### Calculated band gap and electron affinity for films with (100) faces

Here are calculated band gap and electron affinity for 12 films with (100) faces. The calculations were done with r2SCAN in GPAW. Structure relaxation was done earlier with PBEsol, and I kept those structures here.

| crystal | crystal structure | film | band gap (eV) | electron affinity (eV) |
|---|---|---|---|---|
| ZrO2(100) | – | 7 Å, O at the surface | 3.96 | 2.16 |
| Ga2O3(100) | C2/m | 11.9 Å | 2.90 | 4.51 |
| GeO2(100) | rutile | 11.1 Å | 2.67 | 6.16 |
| AlGa2P3(100) | I-4m2 | 3.9 Å | 2.34 | 3.66 |
| Cd4HgTe5(100) | Imm2 | 6.9 Å | 1.73 | 3.65 |
| Al4GaP5(100) | Imm2 | 7.7 Å | 1.71 | 4.27 |
| Si5Ge(100) | I-4m2 | 7.7 Å, H-capped | 1.41 | 3.43 |
| AlGa2As2P(100) | I-4m2 | 7.9 Å | 1.38 | 4.10 |
| KCu3S2(100) | C2/m | 19.8 Å | 0.55 | 2.92 |
| SnPb2TeSe2(100) | Immm | 8.7 Å | 0.46 | 3.75 |
| Na3Li2Zn5Sb5(100) | – | 11 Å, Li at the surface | 0.36 | 3.93 |
| CoSbS(100) | Pmn2_1 | 3.6 Å | 0.33 | 4.61 |

Of all entries, GeO2(100) has the largest electron affinity, at 6.16 eV, and ZrO2(100) has the smallest, at 2.16 eV. Between band gap and electron affinity there is no clear pattern in this table.